The table below lists the phonon-limited resistivity at 300 K and volume per atom of 7 crystals of three elements, which I calculated with PBEsol in the unnamed code.

| crystal | structure | resistivity from phonons at 300 K (μΩ cm) | volume per atom (Å³) |
|---|---|---|---|
| WMo3N4 | P-6m2 | 15 | 9.86 |
| Nb3CN2 | Amm2 | 24 | 11.49 |
| Zr2HfC3 | I4/mmm | 17 | 12.56 |
| Li2ZnAl | F-43m | 6 | 14.49 |
| TaWSi | Ima2 | 49 | 15.05 |
| ZrTiGe | P-62m | 37 | 17.65 |
| In3AsN2 | P3m1 | 59 | 19.07 |

As a rule in this table, a larger volume per atom goes together with a higher phonon-limited resistivity at 300 K. An exception is Li2ZnAl: its volume per atom is larger than that of Nb3CN2 (14.49 Å³ against 11.49 Å³), yet its phonon-limited resistivity at 300 K is lower (6 μΩ cm against 24 μΩ cm). The volume per atom ranges from 9.86 Å³ for WMo3N4 to 19.07 Å³ for In3AsN2.